### Table of volume per atom and density for crystals that contain iodine

Using the unnamed code and PBEsol+SOC, the volume per atom and density were calculated for 6 crystals that contain iodine, as listed in the table below. Keep in mind that the mean atomic mass comes straight from the formula, not from the calculations.

```
crystal    structure  mean atomic mass (u)  volume per atom (Å³)  density (g/cm³)
CuI           P4/nmm                 95.22                  26.0            6.090
CuI      zinc blende                 95.22                  26.2            6.038
NaI        rock salt                 74.95                  32.8            3.797
AgI      zinc blende                117.39                  33.5            5.811
PbI2       CdI2 type                153.67                  41.8            6.106
KI         rock salt                 83.00                  43.0            3.208
```

Looking at the density, KI is at the low end of the table with 3.208 g/cm³ and PbI2 at the high end with 6.106 g/cm³. As a rule, the density and the mean atomic mass go up together here, though not in every case. It does not hold for CuI (P4/nmm) and AgI. Here the crystal with the higher density, CuI (P4/nmm) (6.090 g/cm³ against 5.811 g/cm³), is also the one whose mean atomic mass is lower (95.22 u against 117.39 u). AgI is the less dense of the two even though its atoms are heavier. The reason is that they take up more room: 33.5 Å³ per atom against 26.0 Å³ for CuI (P4/nmm). Since density is mean atomic mass over volume per atom, the extra volume more than offsets the extra mass. Although the density is almost the same for CuI (zinc blende) and PbI2, at 6.038 g/cm³ and 6.106 g/cm³, the mean atomic mass differs clearly: 95.22 u against 153.67 u.